**Minimum direct gaps across crystals of space group P3m1**

Table entries give the minimum direct gaps for 7 crystals of space group P3m1. These values come from HSE03 calculations carried out in the unnamed plane-wave code. The crystal structures had been relaxed with PBEsol before these calculations. Mean atomic masses are taken from the formula of each crystal.

```
crystal     mean atomic mass (u)  minimum direct gap (eV)
Al4GaB7N12                 17.56                     3.83
Mg3Zn2CdO6                 34.34                     2.06
Mg3Zn2GeO6                 31.02                     1.86
Sc4AlGaAs6                 60.51                     1.41
Zn4TeSe2S                  72.39                     1.24
MgCd7O8                    58.70                     0.89
SiGe7                      67.06                     0.56
```

The mean atomic mass and the minimum direct gap tend to move in opposite directions. Mg3Zn2CdO6 and Mg3Zn2GeO6 run against this tendency. Mg3Zn2CdO6 has the higher mean atomic mass (34.34 u against 31.02 u), yet its minimum direct gap is larger (2.06 eV against 1.86 eV). The minimum direct gap ranges from 0.56 eV for SiGe7 to 3.83 eV for Al4GaB7N12.